Calculated density and volume per atom for crystals of space group P6_3/m

This table covers 17 crystals of space group P6_3/m. Their density and volume per atom come from PBE calculations run in VASP. Unlike the other columns, the mean atomic mass follows directly from the formula.

| crystal | mean atomic mass (u) | density (g/cm³) | volume per atom (Å³) |
|---|---|---|---|
| Li3B | 7.91 | 0.95 | 13.9 |
| Si3B4 | 18.21 | 1.87 | 16.1 |
| Na3AlO3 | 20.56 | 2.32 | 14.7 |
| B4C3 | 11.32 | 2.39 | 7.9 |
| Si3F | 25.81 | 3.06 | 14.0 |
| SiSe3 | 66.25 | 3.48 | 31.6 |
| Be3Se4 | 48.99 | 3.81 | 21.3 |
| InS3 | 52.75 | 4.12 | 21.3 |
| CdS3 | 52.15 | 4.44 | 19.5 |
| Sr3InN3 | 59.96 | 4.77 | 20.9 |
| Ca3TlRh | 85.50 | 4.78 | 29.7 |
| Al6W | 49.39 | 5.18 | 15.8 |
| MoH3 | 24.74 | 6.07 | 6.8 |
| Be3Bi | 59.00 | 6.46 | 15.2 |
| Nb3Te4 | 112.73 | 7.09 | 26.4 |
| Nb3C | 72.68 | 7.94 | 15.2 |
| Ru3Si | 82.82 | 10.10 | 13.6 |

The density ranges from 0.95 g/cm³ for Li3B to 10.10 g/cm³ for Ru3Si. The mean atomic mass and the density mostly rise together across the table. Compare SiSe3 with MoH3: the mean atomic mass is 66.25 u against 24.74 u, while the density is 3.48 g/cm³ against 6.07 g/cm³, so SiSe3 has the lower density despite the higher mean atomic mass. The lower density of SiSe3 comes from its larger volume per atom, 31.6 Å³ compared with 6.8 Å³ for MoH3. This more than offsets its heavier atoms, because density is mass over volume per atom. Averaged over the 3 crystals that contain boron, the density is 1.74 g/cm³, against 5.26 g/cm³ for the rest.